### Films with (11-20) faces: work function and density of states near the Fermi level

Using rev-vdW-DF2 in CP2K, work function and density of states near the Fermi level were calculated for 12 films with (11-20) faces, and the table gives the results. All structures come from an earlier relaxation with r2SCAN, a different method.

| crystal | crystal structure | film | work function (eV) | DOS within 0.2 eV of the Fermi level (states/eV per atom) |
|---|---|---|---|---|
| MoB2(11-20) | P6/mmm | 4.5 Å | 5.398 | 0.6 |
| TaWN2(11-20) | P-6m2 | 5.8 Å | 4.770 | 0.5 |
| Si3Ge2C(11-20) | P3m1 | 7.3 Å | 4.764 | 0.2 |
| WMoN2(11-20) | P-6m2 | 5.7 Å | 4.682 | 0.4 |
| TaNbCN(11-20) | P3m1 | 6.0 Å | 4.516 | 0.6 |
| Nb2PC(11-20) | P6_3/mmc | 8.2 Å | 4.410 | 0.6 |
| LaHg2(11-20) | P6/mmm | 10.0 Å | 4.031 | 0.9 |
| Ta2C(11-20) | CdI2 type | 7.7 Å | 3.885 | 0.6 |
| TaNbC(11-20) | P3m1 | 7.8 Å | 3.827 | 0.6 |
| LaAlSi2(11-20) | P-3m1 | 8.3 Å | 3.627 | 0.4 |
| Hf2TiCN2(11-20) | P3m1 | 9.5 Å | 3.541 | 0.4 |
| Hf3N2(11-20) | R-3m | 11.2 Å | 3.365 | 0.4 |

At the top of the range, MoB2(11-20) reaches a work function of 5.398 eV. At the bottom stands Hf3N2(11-20) with 3.365 eV. Comparing the work function with the density of states near the Fermi level row by row gives no clear pattern.